Crystals that contain strontium: effective electron mass, effective hole mass and band gap

We ran LDA in VASP on 6 crystals that contain strontium. What came out is the effective electron mass, effective hole mass and band gap you see in the table. We didn't relax the structures in this step. They'd been relaxed with PBE before.

```
crystal	structure	electron mass (mₑ)	hole mass (mₑ)	band gap (eV)
SrPbO3	Cmcm	0.20	1.83	0.672
SrHfO3	P4/mbm	0.50	1.23	3.493
Sr2ZrPbO6	C2/m	0.38	2.22	1.950
Sr3HfTi2O9	P4/mmm	0.61	1.43	1.626
Sr3Ti2PbO9	P4/mmm	0.31	0.58	0.847
BaSrHf2O6	Cmmm	0.48	1.23	3.416
```

- Which crystal has the largest band gap? That's SrHfO3, at 3.493 eV. The smallest belongs to SrPbO3, at 0.672 eV.
- Now compare the effective electron mass with the band gap. A larger effective electron mass mostly comes with a larger band gap.
- The trend isn't perfect. Compare Sr3HfTi2O9 with BaSrHf2O6. Effective electron mass: 0.61 mₑ and 0.48 mₑ. Band gap: 1.626 eV and 3.416 eV. So Sr3HfTi2O9 has the larger effective electron mass, but its band gap is smaller.